The Young's modulus, longitudinal speed of sound and volume per atom of 9 crystals that contain nitrogen have been calculated with PBE, using the unnamed code. The results are collected in the following table.

\begin{tabular}{lrrr}
\hline
crystal & Young's modulus (GPa) & longitudinal speed of sound (km/s) & volume per atom (Å³) \\
\hline
Sc3Ga2N5 (Immm) & 253.8 & 7.907 & 10.8 \\
Ta3NbN4 (C2) & 593.8 & 7.089 & 10.9 \\
Hf4CN3 (Pm-3m) & 418.4 & 6.032 & 12.0 \\
Y2Sc3In3N8 (Pmm2) & 259.4 & 7.065 & 12.9 \\
AlIn2N3 (Cm) & 178.1 & 6.305 & 14.0 \\
AlIn5N6 (P31m) & 159.9 & 5.824 & 15.0 \\
AlGaAsN (P222\_1) & 121.9 & 5.874 & 16.5 \\
Ga6P5N (P31m) & 135.9 & 6.110 & 19.0 \\
In2PN (P-4m2) & 93.6 & 4.856 & 20.8 \\
\hline
\end{tabular}

Of all entries, Sc3Ga2N5 has the highest longitudinal speed of sound, at 7.907 km/s, while In2PN has the lowest, at 4.856 km/s. Crystals with a larger volume per atom tend to have a lower longitudinal speed of sound. An exception is found in AlIn2N3 and Hf4CN3: the volume per atom of AlIn2N3 is larger (14.0 Å³ against 12.0 Å³), yet its longitudinal speed of sound is higher (6.305 km/s against 6.032 km/s).

It is known that PBE usually gives volumes slightly larger than measured, which leads to densities that are slightly too low.